**Minimum direct gaps for crystals that contain nitrogen**

The table lists the minimum direct gaps of 11 crystals that contain nitrogen, calculated with PBE in Quantum ESPRESSO 7.5. The structures used here were first relaxed with LDA. Mean atomic mass is taken from the formula, not from the calculations.

```
crystal	mean atomic mass (u)	minimum direct gap (eV)
Y3In5N8 (Cmm2)	59.55	1.2
Zr2SN2 (P6_3/mmc)	48.50	1.6
ScInN2 (P4/mmm)	46.95	1.1
ScAlInN3 (P3m1)	38.13	2.3
Sc4InN5 (R-3m)	36.47	1.4
HfSi4GeN8 (R3m)	33.97	1.6
Zn4Si3GeN8 (P-4)	33.15	3.1
Y3Al5N8 (Cmm2)	32.11	1.3
ScN (P6_3/mmc)	29.48	1.1
B6AsP2N3 (P31m)	20.31	0.3
MgSiN2 (R3m)	20.10	1.8
```

B6AsP2N3 sits at the bottom in minimum direct gap with 0.3 eV. Zn4Si3GeN8 sits at the top with 3.1 eV. In this set, the mean atomic mass is no guide to the minimum direct gap. Averaged over the 3 crystals that contain silicon, the minimum direct gap is 2.2 eV. Averaged over the others, it is 1.3 eV.